# Computed minimum direct gap, maximum zone-centre phonon frequency without LO shift, refractive index and birefringence for crystals that contain zirconium

The table below lists the minimum direct gap, maximum zone-centre phonon frequency without LO shift, refractive index and birefringence of 10 crystals that contain zirconium, all calculated with PBEsol in VASP 6.6.1.

| crystal | structure | minimum direct gap (eV) | max. phonon at Γ, no LO shift (cm⁻¹) | long-wavelength refractive index | birefringence, extraordinary less ordinary index |
|---|---|---|---|---|---|
| ZrO2 | P3_121 | 4.7 | 921.6 | 1.690 | 0.02 |
| ZrHfO4 | I4_1/a | 4.2 | 699.5 | 2.316 | -0.12 |
| Zr2SiGeO8 | I-4 | 4.2 | 841.2 | 2.181 | -0.04 |
| ZrHf2SnO8 | I-42m | 3.8 | 698.7 | 2.284 | -0.10 |
| SrZrO3 | I4/mcm | 3.7 | 798.2 | 2.163 | 0.03 |
| ZrHf2TiO8 | I-42m | 3.5 | 732.0 | 2.364 | -0.13 |
| Mg2ZrTiO6 | P4mm | 3.1 | 814.5 | 2.003 | -0.03 |
| ZrTiPb2O6 | R3m | 2.7 | 796.5 | 2.630 | -0.09 |
| Zr3TiO8 | P-4m2 | 2.3 | 672.7 | 2.513 | -0.24 |
| ZrIrSb | half-Heusler | 1.8 | 203.8 | 3.986 | 0.00 |

Crystals with a higher refractive index tend to have a smaller minimum direct gap, though there are exceptions. Exceptions exist. For ZrHfO4, the refractive index is 2.316 and the minimum direct gap 4.2 eV, for Mg2ZrTiO6 they are 2.003 and 3.1 eV, so the refractive index of ZrHfO4 is higher while its minimum direct gap is larger. On average, the minimum direct gap is 2.9 eV for the 4 crystals that contain titanium, and 3.7 eV for the others. At the top end of the minimum direct gap range sits ZrO2 with 4.7 eV, and at the bottom end sits ZrIrSb with 1.8 eV.